## Formation energy, mean nearest-neighbour distance and Fermi velocity calculated for crystals that contain gold

We report here the formation energy, mean nearest-neighbour distance and Fermi velocity of 12 crystals that contain gold, as calculated at the AM05 level in SIESTA.

```json
[
  {"crystal": "YAu (CsCl type)", "formation energy (eV/atom)": -0.840, "mean nearest-neighbour distance (Å)": 3.06, "mean Fermi velocity (×10⁵ m/s)": 6.17},
  {"crystal": "LuAu (CsCl type)", "formation energy (eV/atom)": -0.854, "mean nearest-neighbour distance (Å)": 3.01, "mean Fermi velocity (×10⁵ m/s)": 7.20},
  {"crystal": "YTlAu2 (Heusler)", "formation energy (eV/atom)": -0.570, "mean nearest-neighbour distance (Å)": 3.01, "mean Fermi velocity (×10⁵ m/s)": 8.88},
  {"crystal": "YInAu2 (Heusler)", "formation energy (eV/atom)": -0.742, "mean nearest-neighbour distance (Å)": 2.98, "mean Fermi velocity (×10⁵ m/s)": 8.36},
  {"crystal": "HfAu (CsCl type)", "formation energy (eV/atom)": -0.442, "mean nearest-neighbour distance (Å)": 2.90, "mean Fermi velocity (×10⁵ m/s)": 3.98},
  {"crystal": "InAg2Au (P4/mmm)", "formation energy (eV/atom)": -0.108, "mean nearest-neighbour distance (Å)": 2.88, "mean Fermi velocity (×10⁵ m/s)": 12.23},
  {"crystal": "AgAu (R-3m)", "formation energy (eV/atom)": -0.041, "mean nearest-neighbour distance (Å)": 2.87, "mean Fermi velocity (×10⁵ m/s)": 13.86},
  {"crystal": "AuPt3 (Cu3Au type)", "formation energy (eV/atom)": 0.069, "mean nearest-neighbour distance (Å)": 2.80, "mean Fermi velocity (×10⁵ m/s)": 4.14},
  {"crystal": "InCu2Au (P4/mmm)", "formation energy (eV/atom)": -0.048, "mean nearest-neighbour distance (Å)": 2.72, "mean Fermi velocity (×10⁵ m/s)": 11.59},
  {"crystal": "ZnAu (CsCl type)", "formation energy (eV/atom)": -0.232, "mean nearest-neighbour distance (Å)": 2.71, "mean Fermi velocity (×10⁵ m/s)": 14.85},
  {"crystal": "NiAu (R-3m)", "formation energy (eV/atom)": 0.252, "mean nearest-neighbour distance (Å)": 2.64, "mean Fermi velocity (×10⁵ m/s)": 2.91},
  {"crystal": "CuAuO2 (R-3m)", "formation energy (eV/atom)": 0.059, "mean nearest-neighbour distance (Å)": 1.90, "mean Fermi velocity (×10⁵ m/s)": 3.29}
]
```

At 14.85 ×10⁵ m/s, the Fermi velocity of ZnAu is the highest in the set. The lowest value, 2.91 ×10⁵ m/s, belongs to NiAu. For the crystals in the table, the Fermi velocity and the formation energy appear to be unrelated.